# Crystals of space group Pmn2_1: mean nearest-neighbour distance and density

This table lists the mean nearest-neighbour distance and density of 18 crystals of space group Pmn2_1. The values were calculated with MACE-MPA-0 in MACE 0.3.16. The mean atomic mass follows from the formula alone. No calculation was needed for it.

```
crystal     mean nearest-neighbour distance (Å)  mean atomic mass (u)  density (g/cm³)
MgCoAgSb                                  2.710                    78             7.41
ZrPtGe2                                   2.587                   108             9.71
HfPtSi2                                   2.585                   107            11.51
ZrPtSi2                                   2.579                    86             9.04
In2PCl                                    2.567                    74             4.79
ScVAlAs                                   2.551                    49             4.92
TiPtSi2                                   2.524                    75             8.66
ZrIr2MoSi2                                2.502                   105            11.50
SiGe2Pb                                   2.502                    95             6.03
Al2CoNi                                   2.437                    43             5.93
CoPdGe2                                   2.409                    78             8.72
CoPtSiGe                                  2.374                    89            10.31
MnCoTeC                                   2.085                    63             7.59
InAlN2                                    1.959                    42             5.41
TaCrO4                                    1.942                    49             6.74
Li3TaO4                                   1.918                    33             4.66
ZrSiO4                                    1.877                    31             4.81
GaBAsN                                    1.826                    42             5.29
```

The table spans values of the density from 4.66 g/cm³ to 11.51 g/cm³. The top value is found for HfPtSi2. The bottom value is found for Li3TaO4. In most cases, a higher density goes with a higher mean atomic mass.

Comparing TiPtSi2 and SiGe2Pb shows an exception. The density is higher for TiPtSi2 (8.66 g/cm³) than for SiGe2Pb (6.03 g/cm³). The mean atomic mass, however, is lower for TiPtSi2 (75 u) than for SiGe2Pb (95 u). SiGe2Pb has the heavier atoms of the two. Even so, it is the less dense crystal. Its volume per atom is 26.210 Å³, against 14.336 Å³ for TiPtSi2. Since density is mass per volume, this difference in volume explains the result.